# Calculated change in volume per atom, substitution energy and distance to the site's neighbours for point defects in crystals that contain zirconium

UPET 0.3.1 calculations at the PET-OMat-S level gave the change in volume per atom, substitution energy and distance to the site's neighbours of the 16 point defects in crystals that contain zirconium listed here.

```
crystal,crystal structure,defect,change in volume (%),substitution energy (eV),mean distance to neighbours (Å)
ZrRuP,P-62m,"Sb-doped, cell of 27 atoms",2.9,2.29,2.797
Zr2Ni,I4/mcm,"Au-doped, cell of 24 atoms",1.9,-0.13,2.829
Zr3HfSi4S4,I4mm,"Se-doped, cell of 24 atoms",1.1,0.55,2.752
ZrTi3Si4,Cmc2_1,"As-doped, cell of 32 atoms",0.4,0.45,2.642
ZrHfTi2S8,Pm,"Ta-doped, cell of 24 atoms",0.2,0.78,2.542
ZrHg3,Cu3Au type,"Zn-doped, cell of 32 atoms",0.1,1.16,3.146
ZrNi2,cubic Laves,"Co-doped, cell of 24 atoms",-0.1,0.11,2.458
Zr2Rh3Mo,R-3m,"Nb-doped, −1.5% biaxial strain in the (0001) plane, cell of 24 atoms",-0.2,0.86,3.073
ZrMo2,cubic Laves,"Hf-doped, cell of 24 atoms",-0.2,-0.08,3.184
ZrHfC2,P4/mmm,"Sc-doped, cell of 32 atoms",-0.2,1.02,2.347
ZrN,rock salt,"Hf-doped, cell of 32 atoms",-0.2,-0.04,2.255
ZrTiSi4,F222,"Hf-doped, cell of 36 atoms",-0.3,0.17,2.770
ScZr3Co8,R3m,"Ti-doped, cell of 48 atoms",-0.5,0.17,2.850
ZrTe,NiAs type,"Br-doped, cell of 36 atoms",-0.7,0.69,2.915
ZrZn2,cubic Laves,"Ta-doped, cell of 24 atoms",-1.6,0.84,3.061
ZrO2,P4_2/nmc,"Ta-doped, cell of 24 atoms",-2.1,2.67,1.946
```

Hf-doped ZrMo2 has the largest distance to the site's neighbours in the table (3.184 Å), and Ta-doped ZrO2 has the smallest (1.946 Å). There is no evident relation between substitution energy and distance to the site's neighbours in these data.